Calculated density of states near the Fermi level, volume per atom and formation energy for crystals that contain aluminium

VASP was used with PBE to calculate density of states near the Fermi level, volume per atom and formation energy. The calculations cover 11 crystals that contain aluminium. The table below gives the results.

```
crystal     structure  DOS within 0.2 eV of the Fermi level (states/eV per atom)  volume per atom (Å³)  formation energy (eV/atom)
ScAlIn2O6      P4/mmm                                                       0.39                11.880                      −1.777
TiAlNiRh         P4mm                                                       0.88                13.657                      −0.717
Al3WN4          P-6m2                                                       0.20                 9.151                      −0.676
Ti4TaAlGa4       C2/m                                                       0.66                15.950                      −0.395
Al4CuRh        P4/mmm                                                       0.47                16.811                      −0.361
Al5Ni2           R-3m                                                       0.43                14.277                      −0.268
AlGa2Sb2P        P3m1                                                       0.05                27.003                      −0.194
LuAl5          P6/mmm                                                       0.55                18.895                      −0.127
Al2Cu3Ag3          Pm                                                       0.32                14.886                      −0.072
Al3Cu           P-3m1                                                       0.33                15.168                      −0.037
Al2In            Cmcm                                                       0.44                20.928                       0.148
```

In this table, the density of states near the Fermi level and the formation energy show no clear relation.